Here are 15 films with (010) faces that contain germanium with their band gap, ionisation energy and electron affinity. The values come from HSE06@PBE calculations run in GPAW 26.7.0. All structures come from an earlier relaxation with PBEsol.

| crystal | crystal structure | film | band gap (eV) | ionisation energy (eV) | electron affinity (eV) |
|---|---|---|---|---|---|
| Si3GeO8(010) | Immm | 9.0 Å | 5.0 | 9.1 | 4.1 |
| SiGeO4(010) | Pc | 7.1 Å | 4.9 | 9.4 | 4.4 |
| Al2SiGeO7(010) | Cm | 7.9 Å | 4.7 | 8.8 | 4.0 |
| ZrGeO4(010) | Cmmm | 6.7 Å | 3.7 | 8.8 | 5.2 |
| SiGeN2O(010) | Cc | 5.6 Å | 3.4 | 7.2 | 3.8 |
| CdGeSnO4(010) | – | 10 Å, Ge at the surface | 2.3 | 6.8 | 4.5 |
| SiGe5(010) | Imm2 | 6.0 Å, H-capped | 2.0 | 5.0 | 3.1 |
| Si3Ge(010) | Pmn2_1 | 7.8 Å, H-capped | 1.8 | 5.1 | 3.3 |
| MgGeAs2(010) | Pna2_1 | 8.4 Å | 1.7 | 5.6 | 3.9 |
| Ge2TeS(010) | Cm | 8.0 Å | 1.2 | 5.0 | 3.8 |
| Ge4TeSeS2(010) | Cm | 9.9 Å | 1.1 | 5.0 | 3.9 |
| GePbSeS(010) | Pmn2_1 | 11.5 Å | 1.0 | 3.7 | 2.7 |
| Ge2SnTe3(010) | Cm | 8.5 Å | 0.9 | 4.7 | 3.7 |
| Ge4Sn2Te3Se3(010) | Cm | 6.3 Å | 0.9 | 4.9 | 4.0 |
| GeSnS2(010) | Cm | 5.9 Å | 0.8 | 4.6 | 3.7 |

The electron affinity runs from 2.7 eV for GePbSeS(010) up to 5.2 eV for ZrGeO4(010). Ionisation energy and electron affinity tend to move together here. The crystals with a higher ionisation energy mostly show a larger electron affinity. Compare SiGeN2O(010) and Ge4Sn2Te3Se3(010): SiGeN2O(010) has an ionisation energy of 7.2 eV and Ge4Sn2Te3Se3(010) one of 4.9 eV, so SiGeN2O(010) has the higher ionisation energy. Its electron affinity is smaller, though: 3.8 eV for SiGeN2O(010), 4.0 eV for Ge4Sn2Te3Se3(010). Mean electron affinity: 4.3 eV for the 6 crystals that contain oxygen, 3.6 eV for all others.